Band gaps of crystals that contain tin, calculated values

For this sheet I ran HSE06 calculations in the unnamed plane-wave code on 9 crystals that contain tin. The table gives the resulting band gaps. All structures were first relaxed with PBE+D3(BJ), and I used them as they were. I obtained the mean atomic mass from the formula of each crystal, not from the calculations.

```
crystal,band gap (eV),mean atomic mass (u)
Sn2TeSeS2 (P3m1),0.00,84.69
CdSnO2 (P4mm),1.16,65.78
TiWSnSe6 (Cm),0.00,91.58
ZnSnO2 (Imma),2.11,54.02
SnTe5 (Cmcm),0.00,126.12
CdSnO2 (Imma),1.31,65.78
Sn3Se4S2 (P-3m1),1.24,81.79
Sn3SeS5 (P3m1),1.48,66.16
SnBr2F2 (Cmmm),2.40,63.30
```

In most cases, the crystal with the larger band gap has the lower mean atomic mass. Not every pair follows this. For Sn3SeS5 the band gap is 1.48 eV and for CdSnO2 (P4mm) it is 1.16 eV, so Sn3SeS5 has the larger band gap, yet the mean atomic mass of Sn3SeS5, 66.16 u, is higher than that of CdSnO2 (P4mm), 65.78 u.